Mean nearest-neighbour distance and density computed for crystals of four elements

For 14 crystals of four elements we compute the mean nearest-neighbour distance and density with CHGNet 0.3.0, using the chgnet package, and collect the results in the table below. The mean atomic mass does not come from the calculations. It follows directly from the formula. Such calculations do not establish that all of these crystals can be made, and some of them have so far appeared only on paper.

| crystal | structure | mean atomic mass (u) | mean nearest-neighbour distance (Å) | density (g/cm³) |
|---|---|---|---|---|
| Ta2NbW2C5 | R-3m | 88.3 | 2.21 | 13.3 |
| HfTi2Pb3O9 | Cmmm | 69.3 | 2.10 | 8.7 |
| HfTiSn2O6 | P4/mmm | 56.0 | 2.13 | 7.0 |
| La2AlBiO6 | P4/mmm | 61.0 | 2.14 | 7.0 |
| Ba2LaTaO6 | C2/m | 69.1 | 2.20 | 6.9 |
| La2MnAlO6 | P4/mmm | 45.6 | 2.06 | 6.5 |
| Ba2VSbO6 | P4/mmm | 54.3 | 2.18 | 6.4 |
| LaCoPO | P4/nmm | 61.2 | 2.29 | 6.1 |
| HfTi2VO8 | Cmmm | 37.8 | 1.97 | 5.7 |
| Ti2AgSbO6 | R3 | 42.1 | 1.99 | 5.2 |
| Li4Nb4SO7 | Cm | 34.0 | 2.12 | 5.2 |
| GaIn3As2P2 | Amm2 | 78.2 | 2.51 | 4.9 |
| BaGeP2O8 | C2/m | 33.3 | 1.68 | 4.1 |
| InCuGeS4 | I-4 | 54.2 | 2.30 | 3.9 |

- For the mean nearest-neighbour distance, GaIn3As2P2 marks the upper end of the table at 2.51 Å, and BaGeP2O8 marks the lower end at 1.68 Å.
- Crystals with a larger mean nearest-neighbour distance mostly have a higher mean atomic mass as well.
- InCuGeS4 and HfTi2Pb3O9 depart from the trend. With a mean nearest-neighbour distance of 2.30 Å, InCuGeS4 exceeds HfTi2Pb3O9 (2.10 Å), yet the mean atomic mass of InCuGeS4, 54.2 u, is lower than that of HfTi2Pb3O9, 69.3 u.
- A near match in mean nearest-neighbour distance between HfTi2Pb3O9 (2.10 Å) and Li4Nb4SO7 (2.12 Å) does not carry over to the mean atomic mass, which is 69.3 u for the one and 34.0 u for the other.